Below are 15 single layers with their minimum direct gap, electron affinity and ionisation energy. The values were calculated with SCAN, using GPAW 26.7.0. The crystal structures had been relaxed with PBE before these calculations.

| crystal | minimum direct gap (eV) | electron affinity (eV) | ionisation energy (eV) |
|---|---|---|---|
| SnPbBr4 | 2.942 | 4.336 | 6.851 |
| InSe | 1.747 | 4.513 | 6.201 |
| InTe | 1.618 | 4.050 | 5.623 |
| WMoSe2S2 | 1.568 | 4.130 | 5.699 |
| SnPbI4 | 2.775 | 3.955 | 6.330 |
| SnPbCl4 | 3.202 | 4.385 | 7.144 |
| Hf2SnSeS5 | 1.585 | 5.549 | 6.624 |
| NbMoS4 | 0.321 | 5.963 | 6.109 |
| CdHgI4 | 1.754 | 4.948 | 6.572 |
| InS | 2.037 | 4.658 | 6.620 |
| TaNbPdS6 | 0.724 | 5.877 | 6.098 |
| SiPS3 | 1.905 | 3.981 | 5.670 |
| GeSnI4 | 2.555 | 3.960 | 6.061 |
| Pt3Se4S2 | 1.898 | 4.415 | 6.191 |
| ZrHf2SeS5 | 1.411 | 5.140 | 6.461 |

The minimum direct gap ranges from 0.321 eV for NbMoS4 to 3.202 eV for SnPbCl4. As a tendency, a larger minimum direct gap goes with a smaller electron affinity.

An exception is InS: its minimum direct gap is larger than that of InTe (2.037 eV against 1.618 eV), yet its electron affinity is larger (4.658 eV against 4.050 eV). SnPbCl4 and SiPS3 do not fit the tendency either. With 3.202 eV, the minimum direct gap of SnPbCl4 is larger than the 1.905 eV of SiPS3, but the electron affinity of SnPbCl4 is larger, at 4.385 eV against 3.981 eV. WMoSe2S2 and Hf2SnSeS5 have nearly the same minimum direct gap (1.568 eV and 1.585 eV) but clearly different electron affinities (4.130 eV and 5.549 eV). The mean minimum direct gap is 2.973 eV for the 3 crystals that contain lead and 1.594 eV for the remainder.